# A computational survey of minimum optical phonon frequency, volume per atom, maximum zone-centre phonon frequency without LO shift and density in crystals of space group I-42d

For 12 crystals of space group I-42d, the minimum optical phonon frequency, volume per atom, maximum zone-centre phonon frequency without LO shift and density were determined by calculation. The method was SevenNet-0 and the code was SevenNet.

| crystal | min. optical phonon at Γ (cm⁻¹) | volume per atom (Å³) | max. phonon at Γ, no LO shift (cm⁻¹) | density (g/cm³) |
|---|---|---|---|---|
| Sn3Bi | 18.62 | 30.23 | 102.9 | 7.76 |
| Sn3Sb | 24.39 | 29.05 | 109.5 | 6.83 |
| MnCdSe2 | 49.74 | 27.82 | 210.2 | 4.85 |
| MnCdS2 | 64.67 | 23.95 | 277.3 | 4.01 |
| MgGeP2 | 103.36 | 22.63 | 332.4 | 2.92 |
| GaCuSe2 | 52.31 | 22.61 | 217.4 | 5.35 |
| LiGaS2 | 107.47 | 20.45 | 324.6 | 2.86 |
| ZnBeS2 | 104.90 | 17.12 | 525.5 | 3.36 |
| ZnSnO2 | -187.19 | 15.97 | 471.1 | 5.62 |
| AlCuO2 | -64.62 | 11.42 | 733.9 | 4.46 |
| BeGeN2 | 233.67 | 9.36 | 722.2 | 4.86 |
| B2PN | 326.46 | 8.41 | 904.0 | 3.29 |

The density and the minimum optical phonon frequency broadly move in opposite directions: where the former is higher, the latter is usually lower. Comparing GaCuSe2 with AlCuO2 illustrates a departure from the trend. With a density of 5.35 g/cm³ against 4.46 g/cm³, GaCuSe2 might be expected to follow the pattern, yet its minimum optical phonon frequency of 52.31 cm⁻¹ is higher than the -64.62 cm⁻¹ found for AlCuO2. Among the 3 crystals that contain tin, the mean minimum optical phonon frequency is -48.06 cm⁻¹. The remaining crystals have a mean of 108.66 cm⁻¹. The highest minimum optical phonon frequency in the table belongs to B2PN (326.46 cm⁻¹), and the lowest to ZnSnO2 (-187.19 cm⁻¹).

The phonon frequencies are tabulated with imaginary values shown as negative numbers. Any such value indicates instability of the structure in its present form.